Calculations with PET-OMat-S in UPET gave the formation energy and volume per atom of 11 crystals that contain germanium, which are collected in this table. No calculation was needed for the mean atomic mass, which followed from the formula.

```
crystal        structure  formation energy (eV/atom)  mean atomic mass (u)  volume per atom (Å³)
Si3Ge4C               Cm                      0.2598                  48.3                19.148
Ge5Pb3              P3m1                      0.2221                 123.1                30.933
Si10GeSnC8            P1                      0.2166                  28.4                12.871
AgGe2BiP4            I-4                      0.1005                  73.3                23.925
Si3Ge4Sn            P3m1                      0.0699                  61.7                23.821
TiGe3             I4/mmm                     -0.0634                  66.4                17.176
LiFe3Co3SiGe3        R3m                     -0.2337                  54.3                12.319
HfCo6Ge6          P6/mmm                     -0.3104                  74.5                13.189
Zr3HfSi6Ge2           C2                     -0.5226                  63.8                17.037
HfSi4GeN8             P1                     -0.8820                  34.0                10.906
Sc5GeTe4            I4/m                     -1.1044                  80.8                24.895
```

- No crystal in the table had a volume per atom above that of Ge5Pb3, which was 30.933 Å³, or below that of HfSi4GeN8, which was 10.906 Å³.
- The mean atomic mass tended to follow the volume per atom. Crystals whose volume per atom was larger generally showed a higher mean atomic mass.
- One counterexample was Si3Ge4Sn, whose volume per atom of 23.821 Å³ was larger than that of HfCo6Ge6, at 13.189 Å³. Its mean atomic mass, 61.7 u, was nevertheless lower than the 74.5 u found for HfCo6Ge6.
- A further exception was found for Si3Ge4C and Zr3HfSi6Ge2: Si3Ge4C had the larger volume per atom (19.148 Å³ against 17.037 Å³), yet its mean atomic mass was lower than that of Zr3HfSi6Ge2 (48.3 u against 63.8 u).
- Of the crystals in the table, 3 contain hafnium. Their volume per atom averaged 13.711 Å³, whereas the others averaged 20.636 Å³.

Calculations of this kind did not show whether all of these crystals can be made, and some of them exist only on paper.